### Films with (10-10) faces that contain platinum: surface energy and mean nearest-neighbour distance

Calculations with PET-MAD-S 1.6 in UPET gave the surface energy and mean nearest-neighbour distance of 10 films with (10-10) faces that contain platinum, which are listed in the table.

```
crystal            crystal structure    film  surface energy (J/m²)  mean nearest-neighbour distance (Å)
Al6CuPt2(10-10)                P-3m1  10.8 Å                    1.7                                2.462
Al3Pt2(10-10)                  P-3m1   7.3 Å                    2.0                                2.467
Li2Ga4PtRh(10-10)               R-3m   5.0 Å                    1.1                                2.540
PtAs(10-10)                NiAs type   6.7 Å                    0.7                                2.551
CuPtSn2(10-10)                 P-3m1   3.5 Å                    0.9                                2.615
PtIr(10-10)                     R-3m   6.3 Å                    2.2                                2.641
AgPt(10-10)                     R-3m   4.9 Å                    1.5                                2.675
AuPt(10-10)                     R-3m   4.9 Å                    1.3                                2.678
Pt(10-10)                        hcp   4.8 Å                    1.5                                2.745
LaInPt(10-10)                  P-62m   6.7 Å                    1.2                                2.869
```

The surface energy and the mean nearest-neighbour distance showed no clear relation in this table. LaInPt(10-10) came out with the largest mean nearest-neighbour distance (2.869 Å), while Al6CuPt2(10-10) had the smallest (2.462 Å).